## Calculated volume per atom and maximum zone-centre phonon frequency without LO shift for crystals that contain indium

The volume per atom and maximum zone-centre phonon frequency without LO shift of 13 crystals that contain indium are given in the table. All of them were obtained from calculations with PET-OMAD-S in UPET 0.3.1.

```
crystal      structure  volume per atom (Å³)  max. phonon at Γ, no LO shift (cm⁻¹)
V3In3N8             Pm                14.488                                   941
Y2Sc2InN5       I4/mmm                12.782                                   643
Al2In4As3N3       Pmm2                19.122                                   511
ScInSnC2         P-4m2                20.194                                   463
Al3In2As5          R3m                24.946                                   365
AlGaInAs3         P3m1                24.582                                   355
InCuSn2P4          I-4                23.060                                   340
VInCd2As4          I-4                25.900                                   326
ScAl2InSb4        Pmm2                31.822                                   304
Ga5InSb2As4         Pm                25.465                                   245
In2SnTe4         I-4m2                31.229                                   157
Cs2InAgI6       P4/mmm                40.328                                   157
In3AgAu2           R3m                22.434                                   149
```

The volume per atom and the maximum zone-centre phonon frequency without LO shift mostly move in opposite directions here, with a larger volume per atom usually meaning a lower maximum zone-centre phonon frequency without LO shift. The tendency does not hold for VInCd2As4 and In3AgAu2. Although VInCd2As4 has a larger volume per atom (25.900 Å³ against 22.434 Å³), its maximum zone-centre phonon frequency without LO shift (326 cm⁻¹) is higher than that of In3AgAu2 (149 cm⁻¹). Among the 3 crystals that contain nitrogen, the volume per atom averages 15.464 Å³, while the other crystals average 26.996 Å³.